Calculated values of the mean nearest-neighbour distances follow for 19 crystals of three elements. The method is rev-vdW-DF2, and the program is Quantum ESPRESSO 7.5. The mean atomic mass requires no calculation beyond the formula.

| crystal | mean atomic mass (u) | mean nearest-neighbour distance (Å) |
|---|---|---|
| Tl2SnTe3 (C2/m) | 151.71 | 3.00 |
| Ge2Sb2Te5 (P3m1) | 114.09 | 2.96 |
| CdSnBr4 (C2/m) | 91.79 | 2.85 |
| WSbI (P-6m2) | 144.17 | 2.81 |
| TaMoTe4 (P-6m2) | 131.22 | 2.77 |
| In2PCl (P-6m2) | 74.02 | 2.67 |
| Mo2Te3Se (P2_1/m) | 108.95 | 2.64 |
| PtTeSe (P3m1) | 133.88 | 2.63 |
| W4Te5S3 (Pm) | 122.46 | 2.59 |
| ZrHfBr8 (P2) | 90.89 | 2.55 |
| Mo3Se5S (P3m1) | 79.42 | 2.53 |
| WAsF (P-6m2) | 92.59 | 2.48 |
| WPF (P-6m2) | 77.94 | 2.41 |
| ZrNCl (R-3m) | 46.89 | 2.34 |
| In2PN (P-6m2) | 68.66 | 2.30 |
| Ge2Sb2O5 (P-3m1) | 52.09 | 2.30 |
| HfSnO3 (R-3) | 69.04 | 2.11 |
| Al3B5As8 (Pmm2) | 45.90 | 2.04 |
| TiGeO4 (P-4m2) | 30.75 | 1.86 |

Highest value of mean nearest-neighbour distance: Tl2SnTe3, 3.00 Å. Lowest value: TiGeO4, 1.86 Å. A larger mean nearest-neighbour distance generally goes with a higher mean atomic mass.

CdSnBr4 and PtTeSe run against this tendency. CdSnBr4 has the larger mean nearest-neighbour distance, 2.85 Å against 2.63 Å, but its mean atomic mass, 91.79 u, is lower than the 133.88 u of PtTeSe. CdSnBr4 and WSbI have nearly the same mean nearest-neighbour distance (2.85 Å and 2.81 Å) but clearly different values of mean atomic mass (91.79 u and 144.17 u).